## Computed elastic constant C12 and extinction coefficient at 193 nm in crystals of two elements

For 11 crystals of two elements, we collect here the elastic constant C12 and extinction coefficient at 193 nm as obtained from PBEsol calculations carried out in GPAW.

```
crystal     structure  C12 (GPa)  extinction coefficient at 193 nm
ZnO       zinc blende     132.55                             0.611
AlN          wurtzite     139.05                             1.022
AlRu        CsCl type     159.55                             1.050
Ni3Pt      Cu3Au type     194.47                             1.711
Pd3Sn      Cu3Au type     146.53                             1.814
Mg2Si    antifluorite      25.23                             2.030
ZnS            P6_3mc      61.52                             2.195
FeSi            P2_13     151.82                             2.365
TaP            I4_1md     181.76                             2.583
BAs       zinc blende      73.15                             3.272
BP        zinc blende      81.85                             3.844
```

The extinction coefficient at 193 nm ranges from 0.611 for ZnO to 3.844 for BP. For these crystals, the extinction coefficient at 193 nm and the elastic constant C12 appear to vary independently of one another.